The table below lists the mean nearest-neighbour distance, electron–phonon coupling constant and density of states near the Fermi level of 8 crystals of space group Pmm2, all calculated with r2SCAN in the unnamed code.

| crystal | mean nearest-neighbour distance (Å) | electron–phonon coupling λ | DOS within 0.2 eV of the Fermi level (states/eV per atom) |
|---|---|---|---|
| Ni2SiGe | 2.333 | 0.228 | 0.278 |
| HfNbN2 | 2.250 | 0.568 | 0.538 |
| HfTi2TaN4 | 2.160 | 0.576 | 0.418 |
| TaWMo2As4 | 2.558 | 0.317 | 0.491 |
| Au3Pd | 2.830 | 0.143 | 0.311 |
| TaNbCN | 2.241 | 0.521 | 0.524 |
| HfTi2VN4 | 2.121 | 0.705 | 0.539 |
| TiNb3N4 | 2.180 | 0.503 | 0.378 |

A larger electron–phonon coupling constant mostly goes with a higher density of states near the Fermi level here, although the trend is not strict. Not all crystals follow this pattern. The electron–phonon coupling constant is larger for HfTi2TaN4 (0.576) than for TaNbCN (0.521), whereas the density of states near the Fermi level of HfTi2TaN4 (0.418 states/eV per atom) is lower than that of TaNbCN (0.524 states/eV per atom).